Record of ionisation energy, minimum direct gap and electron affinity for films that contain strontium

Runs in GPAW 26.7.0 with PBE gave the ionisation energy, minimum direct gap and electron affinity of the 12 films that contain strontium listed in the table. The crystal structures had been relaxed with PBEsol before these calculations.

```
crystal,crystal structure,film,ionisation energy (eV),minimum direct gap (eV),electron affinity (eV)
SrCaPBr(110),–,"9 Å, Ca at the surface",3.3,0.626,2.7
SrZn2SbAs(11-20),P3m1,6.5 Å,3.8,0.641,3.2
SrAlGeH(11-20),P3m1,8.5 Å,4.0,0.862,3.4
SrSnS2(110),–,"8 Å, Sn at the surface",5.2,1.078,4.2
Sr2MgH6(10-10),P-3m1,14.1 Å,2.8,1.621,1.2
BaSrS2(110),–,"8 Å, Ba at the surface",3.5,2.114,1.4
SrSnO2(010),P2_1/m,8.9 Å,3.9,2.212,1.9
SrS(110),–,"8 Å, Sr at the surface",4.2,2.270,1.9
Sr2SO(11-20),R-3m,7.8 Å,4.2,2.272,1.9
SrCaS2(110),–,"8 Å, Ca at the surface",4.6,2.408,2.3
SrCl2(010),Pnnm,13.3 Å,7.5,5.152,2.4
SrF2(010),Pnma,7.5 Å,7.3,6.096,1.2
```

- The minimum direct gap ranged from 0.626 eV for SrCaPBr(110) up to 6.096 eV for SrF2(010).
- In most cases, a crystal with a higher ionisation energy also showed a larger minimum direct gap.
- SrZn2SbAs(11-20) and Sr2MgH6(10-10) were one exception. Although SrZn2SbAs(11-20) had the higher ionisation energy (3.8 eV, against 2.8 eV for Sr2MgH6(10-10)), its minimum direct gap of 0.641 eV was smaller than the 1.621 eV of Sr2MgH6(10-10).